## Band gaps of crystals of space group P4/mmm

The following table covers 13 crystals of space group P4/mmm and gives their band gaps as calculated with r2SCAN in GPAW. A prior PBEsol relaxation fixes the structures used here. We take the mean atomic mass from the formula. It is not a calculation result.

```
crystal     band gap (eV)  mean atomic mass (u)
TiAlRu2               0.0                 69.25
TlPbI2Cl              1.3                140.17
YScP2                 0.0                 48.95
CsAgGe2Cl6            0.0                 59.87
CsGeBrCl2             0.5                 71.27
LuYAl2O6              3.5                 41.38
BaHfSO2               2.5                 75.98
CsTlGe2Cl6            0.7                 69.53
Al2NiRu               0.0                 53.43
Na3I2Br               2.9                 67.11
K4HBr3                3.8                 49.64
CuIr2                 0.0                149.33
Hf2Fe4SnC             0.0                 88.89
```

The mean atomic mass gives no useful indication of the band gap here. With a mean atomic mass of 48.95 u for YScP2 and 49.64 u for K4HBr3, the two match closely, yet their band gaps differ clearly: 0.0 eV against 3.8 eV. The mean band gap is 2.4 eV over the 3 crystals that contain bromine and 0.8 eV over the others.